Exercise: gap between filled and empty levels and maximum atomic spin moment for a set of point defects in crystals that contain fluorine

For this exercise we take 8 point defects in crystals that contain fluorine and tabulate their gap between filled and empty levels and maximum atomic spin moment. Every value was calculated with PBE0, using VASP. The crystal structures had been relaxed beforehand with r2SCAN.

\begin{tabular}{lrrrr}
\hline
crystal & crystal structure & defect & gap between filled and empty levels (eV) & max. spin moment of an atom (μB) \\
\hline
MnF2 & P4\_2/mnm & Mn vacancy, cell of 23 atoms & 1.38 & 4.654 \\
NaZr2CoF11 & C2/m & 9.09\% O & 2.43 & 3.337 \\
BaZnAsF & P4/nmm & Zn vacancy, cell of 31 atoms & 0.00 & 0.000 \\
CrF3 & R-3c & Zn-doped, cell of 32 atoms & 0.00 & 2.866 \\
Cs2PtCl3F3 & Fmm2 & Cl vacancy (site 2 of 2), cell of 35 atoms & 3.81 & 0.617 \\
KMgF3 & cubic perovskite & 25\% Cu & 0.00 & 0.801 \\
BaAlBO3F2 & P-62c & 16.7\% La & 1.57 & 0.643 \\
MnNiF6 & R-3 & Ti-doped, cell of 32 atoms & 4.25 & 2.945 \\
\hline
\end{tabular}

No clear tendency links the maximum atomic spin moments to the gaps between filled and empty levels of these crystals.